Calculated Fermi velocity and density of states near the Fermi level for crystals of space group R3m

Using GPAW 26.7.0 with PBE+SOC, we calculated the Fermi velocity and density of states near the Fermi level of 7 crystals of space group R3m. The table summarises these values. We take the crystal structures as relaxed earlier with PBEsol. The mean atomic mass is simply worked out from the formula, so it is not a result of the calculations.

| crystal | mean Fermi velocity (×10⁵ m/s) | mean atomic mass (u) | DOS within 0.2 eV of the Fermi level (states/eV per atom) |
|---|---|---|---|
| VGe2Sb | 2.48 | 79.5 | 0.7 |
| AlAuSe2 | 3.24 | 95.5 | 0.2 |
| TaGe2Sb | 3.59 | 112.0 | 0.5 |
| NbGe2Sb | 3.38 | 90.0 | 0.5 |
| WSiC2 | 3.38 | 59.0 | 0.4 |
| AlAuTe2 | 3.48 | 119.8 | 0.2 |
| MoSiC2 | 3.04 | 37.0 | 0.4 |

- The highest Fermi velocity in the table belongs to TaGe2Sb (3.59 ×10⁵ m/s). The lowest Fermi velocity belongs to VGe2Sb (2.48 ×10⁵ m/s).
- Crystals with a higher mean atomic mass mostly have a higher Fermi velocity as well, although this is a tendency rather than a strict rule.
- An exception appears with AlAuSe2 and WSiC2. The Fermi velocity of AlAuSe2 is lower (3.24 ×10⁵ m/s, against 3.38 ×10⁵ m/s for WSiC2), even though AlAuSe2 has the higher mean atomic mass (95.5 u, against 59.0 u).
- For VGe2Sb 2.48 ×10⁵ m/s, NbGe2Sb 3.38 ×10⁵ m/s, TaGe2Sb 3.59 ×10⁵ m/s, which differ only in one element from the same group, the Fermi velocity increases from each crystal to the next.